Computed density, formation energy and lattice parameter a across crystals of space group I-42d

Calculations with PBEsol+D3 in GPAW 26.7.0 give the density, formation energy and lattice parameter a of 7 crystals of space group I-42d, collected in the table below.

```json
[
  {"crystal": "ZnGeAs2", "density (g/cm³)": 5.46, "formation energy (eV/atom)": -0.14, "a (Å)": 5.610},
  {"crystal": "CdSnP2", "density (g/cm³)": 4.99, "formation energy (eV/atom)": -0.12, "a (Å)": 5.832},
  {"crystal": "CdSiP2", "density (g/cm³)": 4.10, "formation energy (eV/atom)": -0.24, "a (Å)": 5.604},
  {"crystal": "CdGeP2", "density (g/cm³)": 4.73, "formation energy (eV/atom)": -0.13, "a (Å)": 5.668},
  {"crystal": "CdPbP2", "density (g/cm³)": 6.17, "formation energy (eV/atom)": 0.07, "a (Å)": 5.897},
  {"crystal": "ZnSnAs2", "density (g/cm³)": 5.70, "formation energy (eV/atom)": -0.16, "a (Å)": 5.783},
  {"crystal": "AgGaS2", "density (g/cm³)": 4.86, "formation energy (eV/atom)": -0.60, "a (Å)": 5.616}
]
```

Where the density is higher, the lattice parameter a is mostly larger too. ZnGeAs2 and CdGeP2 go against this tendency. ZnGeAs2 has the higher density (5.46 g/cm³ against 4.73 g/cm³), yet its lattice parameter a is smaller than that of CdGeP2: 5.610 Å compared with 5.668 Å. The density climbs steadily along CdSiP2 4.10 g/cm³, CdGeP2 4.73 g/cm³, CdSnP2 4.99 g/cm³, CdPbP2 6.17 g/cm³, where one element is swapped for the next one down its group. Looking at density alone, CdPbP2 leads with 6.17 g/cm³, and CdSiP2 trails with 4.10 g/cm³.